## Crystals of space group P-3m1: maximum zone-centre phonon frequency without LO shift, volume per atom and Debye temperature

LAMMPS 22 Jul 2025 calculations with MEAM supplied the maximum zone-centre phonon frequency without LO shift, volume per atom and Debye temperature of the 8 crystals of space group P-3m1 tabulated below.

| crystal | max. phonon at Γ, no LO shift (cm⁻¹) | volume per atom (Å³) | elastic Debye temperature (K) |
|---|---|---|---|
| MnFe2Ni9 | 308.96 | 11.3 | 460.99 |
| Co2Cu | 246.27 | 11.4 | 419.27 |
| Fe3Co2Ni | 295.28 | 11.6 | 415.71 |
| CoCu | 260.02 | 11.5 | 402.26 |
| Ni2Pd | 253.92 | 12.5 | 387.89 |
| CoCu2 | 217.41 | 11.7 | 381.77 |
| NiPd | 257.99 | 13.1 | 353.93 |
| NiPd5 | 225.73 | 14.2 | 300.16 |

Between MnFe2Ni9, at 11.3 Å³, and NiPd5, at 14.2 Å³, lie all other volumes per atom of the table. In most cases, a crystal whose Debye temperature is higher has a smaller volume per atom. Against the trend, Fe3Co2Ni combines a higher Debye temperature than CoCu (415.71 K versus 402.26 K) with a larger volume per atom (11.6 Å³ versus 11.5 Å³). The 3 crystals that contain palladium have a mean volume per atom of 13.3 Å³. The others average 11.5 Å³.